Using r2SCAN in VASP, density and volume per atom were calculated for 9 crystals of space group P6/mmm, and the table gives the results. Only the formula is needed for the mean atomic mass, so this column is not a calculated result.

```
crystal,density (g/cm³),mean atomic mass (u),volume per atom (Å³)
LuCo5,9.710,78.27,13.39
LaLuRh6B4,10.130,81.22,13.31
YV6Sn6,7.662,85.14,18.45
MgBi2,8.177,147.42,29.94
CaIn10Hg,6.686,115.74,28.75
ScCo6Ge6,8.301,64.18,12.84
BaPd5,9.564,111.57,19.37
LaAu2,12.134,177.62,24.31
HfGa2,10.270,105.98,17.14
```

With 29.94 Å³, MgBi2 has the largest volume per atom in the table, while ScCo6Ge6 has the smallest, 12.84 Å³. In most cases, the mean atomic mass is higher where the volume per atom is larger. Compare LuCo5 with LaLuRh6B4: LuCo5 has the larger volume per atom, 13.39 Å³ against 13.31 Å³, and still its mean atomic mass (78.27 u) is lower than that of LaLuRh6B4 (81.22 u).